**Band gaps across a set of crystals that contain oxygen**

We calculated the band gaps of 11 crystals that contain oxygen with revPBE, using ABINIT. The results are shown in the table below. The atomic positions and cell shapes come from an earlier relaxation with PBE. We should keep in mind that the mean atomic mass is not a calculated result. It is simply read off from the formula.

```
crystal                    mean atomic mass (u)  band gap (eV)
PbZrO3 (Amm2)                              69.3           2.80
BaSnO3 (cubic perovskite)                  60.8           0.51
TaSbO5 (I4mm)                              54.7           1.77
HfTiO4 (P-4m2)                             48.4           2.42
SrSb2O6 (P-31m)                            47.5           2.88
Na2TaNbO6 (P4/mmm)                         41.6           1.73
HfTi2GeO8 (Cm)                             39.6           2.47
HfTiSi2O8 (I-4m2)                          34.2           2.56
Mg2GeSnO6 (R3)                             33.6           3.10
TiO2 (P6_222)                              26.6           3.39
AlPO4 (I-4)                                20.3           5.92
```

As a rule, crystals with a higher mean atomic mass have a smaller band gap, though the rule does not hold in every case. PbZrO3 does not follow this pattern. Its mean atomic mass of 69.3 u is higher than the 41.6 u of Na2TaNbO6, yet its band gap, 2.80 eV, is larger than that of Na2TaNbO6 (1.73 eV). Of all the crystals in the table, AlPO4 has the largest band gap, at 5.92 eV, and BaSnO3 has the smallest band gap, at 0.51 eV.